### Outward shift of the neighbours, defect formation energy and maximum atomic spin moment of silicon vacancies in crystals that contain nitrogen

Listed here are 13 silicon vacancies in crystals that contain nitrogen with their outward shift of the neighbours, defect formation energy and maximum atomic spin moment, all calculated at the PBEsol level using VASP.

<table>
<tr><th>crystal</th><th>crystal structure</th><th>defect</th><th>mean outward shift of neighbours (Å)</th><th>defect formation energy (eV)</th><th>max. spin moment of an atom (μB)</th></tr>
<tr><td>HfSi2Ge2SnN8</td><td>P1</td><td>Si vacancy (site 2 of 2), cell of 27 atoms</td><td>0.27</td><td>9.3</td><td>0.50</td></tr>
<tr><td>Si3Ge2SnN8</td><td>Pm</td><td>Si vacancy (site 1 of 3), cell of 27 atoms</td><td>0.41</td><td>10.0</td><td>0.31</td></tr>
<tr><td>Si3Ge3N8</td><td>R3</td><td>Si vacancy, cell of 27 atoms</td><td>0.15</td><td>10.4</td><td>0.48</td></tr>
<tr><td>Si5CN8</td><td>I-4</td><td>Si vacancy (site 2 of 2), cell of 55 atoms</td><td>0.00</td><td>10.4</td><td>0.38</td></tr>
<tr><td>Ge2SiN4</td><td>I-42d</td><td>Si vacancy, cell of 27 atoms</td><td>0.06</td><td>10.8</td><td>0.47</td></tr>
<tr><td>Zn2SiGeN4</td><td>Pc</td><td>Si vacancy, cell of 31 atoms</td><td>0.22</td><td>11.4</td><td>0.47</td></tr>
<tr><td>LiSi2N3</td><td>Cmc2_1</td><td>Si vacancy, cell of 35 atoms</td><td>0.15</td><td>11.7</td><td>0.90</td></tr>
<tr><td>Si5GeN8</td><td>Pm</td><td>Si vacancy (site 2 of 5), cell of 27 atoms</td><td>0.06</td><td>11.8</td><td>0.66</td></tr>
<tr><td>Si2GeN4</td><td>P2_1/m</td><td>Si vacancy (site 1 of 2), cell of 27 atoms</td><td>0.09</td><td>11.9</td><td>0.66</td></tr>
<tr><td>Mg2SiGeN4</td><td>I-4</td><td>Si vacancy, cell of 39 atoms</td><td>0.35</td><td>11.9</td><td>0.53</td></tr>
<tr><td>MgSiN2</td><td>Pna2_1</td><td>Si vacancy, cell of 31 atoms</td><td>0.21</td><td>12.0</td><td>0.56</td></tr>
<tr><td>SiGeN2O</td><td>P2_1</td><td>Si vacancy, cell of 29 atoms</td><td>0.02</td><td>13.1</td><td>0.67</td></tr>
<tr><td>Si2N2O</td><td>Cmc2_1</td><td>Si vacancy, cell of 29 atoms</td><td>0.09</td><td>13.3</td><td>0.60</td></tr>
</table>

The largest maximum atomic spin moment belongs to the Si vacancy in LiSi2N3 (0.90 μB), the smallest maximum atomic spin moment to the Si vacancy in Si3Ge2SnN8 (0.31 μB). On the whole, the maximum atomic spin moment is larger where the defect formation energy is higher. One exception is the Si vacancy in MgSiN2, whose defect formation energy of 12.0 eV is higher than the 11.7 eV of the Si vacancy in LiSi2N3, whilst its maximum atomic spin moment, 0.56 μB, is smaller than 0.90 μB. Although their defect formation energies are close, at 11.7 eV for the Si vacancy in LiSi2N3 and 11.8 eV for the Si vacancy in Si5GeN8, the maximum atomic spin moments differ clearly: 0.90 μB against 0.66 μB. Each defect is neutral, and its energy assumes atoms are exchanged with the pure elements.